# Films with (100) faces: mean nearest-neighbour distance and surface energy

The table lists 9 films with (100) faces with their mean nearest-neighbour distance and surface energy. We calculate all values with MACE-MPA-0 in MACE.

```
crystal        crystal structure    film  mean nearest-neighbour distance (Å)  surface energy (J/m²)
CaNiAgP2(100)              I-4m2   8.1 Å                               2.4412                  0.747
Al2CoCu(100)              Pmn2_1   8.2 Å                               2.4494                  1.379
PdPtGe2(100)              Pmn2_1   5.5 Å                               2.4994                  1.069
NaYBi(100)                I4/mmm   4.5 Å                               3.1334                  0.602
BaSrCuO3(100)               C2/m  19.5 Å                               2.1890                  0.428
Pd2SiGe(100)              Pmn2_1   3.4 Å                               2.3395                  0.931
CoGe(100)                   C2/m  11.4 Å                               2.3789                  1.712
Co2SeC(100)               Pmn2_1   7.0 Å                               1.9343                  0.625
Fe2As(100)                P4/nmm   9.2 Å                               2.4329                  1.150
```

The surface energy neither rises nor falls in any clear way with the mean nearest-neighbour distance here. Co2SeC(100) shows the smallest mean nearest-neighbour distance, 1.9343 Å. NaYBi(100) shows the largest, 3.1334 Å.